For 6 sheets that contain indium, the mean nearest-neighbour distance, energy above the bulk and effective hole mass below were calculated with PBE+D3(BJ) using GPAW.

```
crystal	form	mean nearest-neighbour distance (Å)	energy above the bulk (J/m²)	hole mass (mₑ)
InSbSe3	2 layers	2.77	0.413	0.5
Ga2In2Se3S	2 layers	2.48	0.305	2.4
InS	4 layers	2.53	0.300	2.7
AlInS3	2 layers	2.40	0.314	0.5
In2TeSe	3 layers	2.75	0.327	1.2
InBi2SbTe6	2 layers	3.02	0.461	0.3
```

As a rule, the energy above the bulk is higher where the mean nearest-neighbour distance is larger. InS is an exception: its mean nearest-neighbour distance is larger than that of AlInS3 (2.53 Å against 2.40 Å), yet its energy above the bulk is lower (0.300 J/m² against 0.314 J/m²). Similar mean nearest-neighbour distance does not imply similar energy above the bulk: InSbSe3 and In2TeSe have 2.77 Å and 2.75 Å but 0.413 J/m² and 0.327 J/m².